# Calculated lattice parameter a, density of states near the Fermi level, formation energy and Fermi velocity of crystals with the Heusler structure

Scope: 9 crystals with the Heusler structure. Quantities: lattice parameter a, density of states near the Fermi level, formation energy and Fermi velocity. Method: SCAN, run in GPAW.

```
crystal   a (Å)  DOS within 0.2 eV of the Fermi level (states/eV per atom)  formation energy (eV/atom)  mean Fermi velocity (×10⁵ m/s)
LiAg2Ge  6.3243                                                       0.23                       −0.17                            11.2
ZrAlCu2  6.1850                                                       0.29                       −0.46                             7.8
ZnAg2Ge  6.4421                                                       0.30                        0.19                             9.7
ZrCu2Hg  6.3136                                                       0.31                       −0.22                             6.1
CdAg2Ge  6.6439                                                       0.31                        0.15                             9.3
ZrCdCu2  6.3219                                                       0.32                       −0.23                             6.0
ZrCu2Au  6.2172                                                       0.46                       −0.38                             5.3
ZrCu2Ag  6.2517                                                       0.65                       −0.12                             4.4
TaPtRu2  6.1972                                                       1.17                       −0.12                             3.1
```

The Fermi velocity and the lattice parameter a tend to rise together. Where the Fermi velocity is higher, the lattice parameter a is mostly larger. The tendency does not hold for ZrAlCu2 and ZrCu2Ag. Although ZrAlCu2 has the higher Fermi velocity, 7.8 ×10⁵ m/s against 4.4 ×10⁵ m/s, its lattice parameter a of 6.1850 Å is smaller than the 6.2517 Å of ZrCu2Ag. The lattice parameter a ranges from 6.1850 Å for ZrAlCu2 to 6.6439 Å for CdAg2Ge. For the 3 crystals that contain germanium, the mean lattice parameter a is 6.4701 Å, compared with 6.2478 Å for the others.